Poisson's ratio, mean nearest-neighbour distance and formation energy: results for crystals with the half-Heusler structure

This table holds Poisson's ratio, mean nearest-neighbour distance and formation energy for 6 crystals with the half-Heusler structure. The calculations used HSE06 as implemented in the unnamed plane-wave code. The mean atomic mass is not a calculated result. It follows from the formula.

| crystal | Poisson's ratio | mean nearest-neighbour distance (Å) | formation energy (eV/atom) | mean atomic mass (u) |
|---|---|---|---|---|
| InCuSn | 0.329 | 2.768 | -0.02 | 99.0 |
| InAuSn | 0.379 | 2.878 | -0.18 | 143.5 |
| InNiSn | 0.294 | 2.667 | -0.24 | 97.4 |
| CoPtSi | 0.327 | 2.357 | -0.44 | 94.0 |
| TiNiGe | 0.258 | 2.427 | -0.77 | 59.7 |
| PtRhSi | 0.339 | 2.424 | -1.00 | 108.7 |

The Poisson's ratio is highest for InAuSn, with 0.379, and lowest for TiNiGe, with 0.258. Where the Poisson's ratio is higher, the mean atomic mass is usually higher too. CoPtSi and InNiSn break the trend. With 0.327, the Poisson's ratio of CoPtSi is higher than the 0.294 of InNiSn. The mean atomic mass of CoPtSi is lower, though: 94.0 u against 97.4 u.